# Table of net spin moment per atom and electron affinity for sheets that contain chlorine

Using the unnamed code with rVV10, the net spin moment per atom and electron affinity were calculated for 7 sheets that contain chlorine. The table shows the results.

```
crystal          form  net moment per atom (μB)  electron affinity (eV)
CdNiCl4  single layer                      0.33                    5.76
TiGaCl6      2 layers                      0.12                    5.37
MnZnCl4      2 layers                      0.83                    4.74
MnCl3    single layer                      1.00                    6.16
CrCl3    single layer                      0.75                    4.97
CoCl2        2 layers                      1.00                    6.07
FeCl3        3 layers                      1.25                    6.90
```

A larger net spin moment per atom mostly goes with a larger electron affinity in this table. Compare MnZnCl4 with CdNiCl4. The net spin moment per atom of MnZnCl4 is larger (0.83 μB against 0.33 μB), while its electron affinity is smaller (4.74 eV against 5.76 eV). For the net spin moment per atom, the extremes are FeCl3 at 1.25 μB and TiGaCl6 at 0.12 μB.